MACE was used to compute the longitudinal speed of sound, transverse speed of sound and lattice parameter a of 9 crystals of space group P-43m that contain antimony with MACE-MPA-0+D3(BJ). The table collects the results.

<table>
<tr><th>crystal</th><th>longitudinal speed of sound (km/s)</th><th>transverse speed of sound (km/s)</th><th>a (Å)</th></tr>
<tr><td>Ti4Co4SbAs3</td><td>6.53</td><td>3.40</td><td>5.6574</td></tr>
<tr><td>Ti4Co4Sb3As</td><td>6.35</td><td>3.33</td><td>5.7676</td></tr>
<tr><td>Al4Sb3As</td><td>4.89</td><td>2.55</td><td>6.0118</td></tr>
<tr><td>In4SbP3</td><td>4.35</td><td>2.16</td><td>6.0705</td></tr>
<tr><td>Ga3InSb4</td><td>3.82</td><td>2.01</td><td>6.2280</td></tr>
<tr><td>La4Pt4BiSb3</td><td>3.66</td><td>1.70</td><td>6.7726</td></tr>
<tr><td>In4Sb3P</td><td>3.61</td><td>1.78</td><td>6.3696</td></tr>
<tr><td>La4Pt4Bi3Sb</td><td>3.58</td><td>1.76</td><td>6.8321</td></tr>
<tr><td>GaIn3Sb4</td><td>3.58</td><td>1.82</td><td>6.4240</td></tr>
</table>

The lattice parameter a ranges from 5.6574 Å for Ti4Co4SbAs3 up to 6.8321 Å for La4Pt4Bi3Sb. There is a clear trend. A larger lattice parameter a tends to come with a lower transverse speed of sound. A few crystals may break it.

La4Pt4Bi3Sb and La4Pt4BiSb3 go against the trend. The lattice parameter a is 6.8321 Å for La4Pt4Bi3Sb and 6.7726 Å for La4Pt4BiSb3. But the transverse speed of sound is 1.76 km/s for La4Pt4Bi3Sb and 1.70 km/s for La4Pt4BiSb3, so it is higher for La4Pt4Bi3Sb. Split the table in two. The 3 crystals that contain arsenic average 5.8123 Å in lattice parameter a, the rest 6.4495 Å.

Calculations like these cannot tell whether every one of these crystals can actually be made. Some exist only on paper.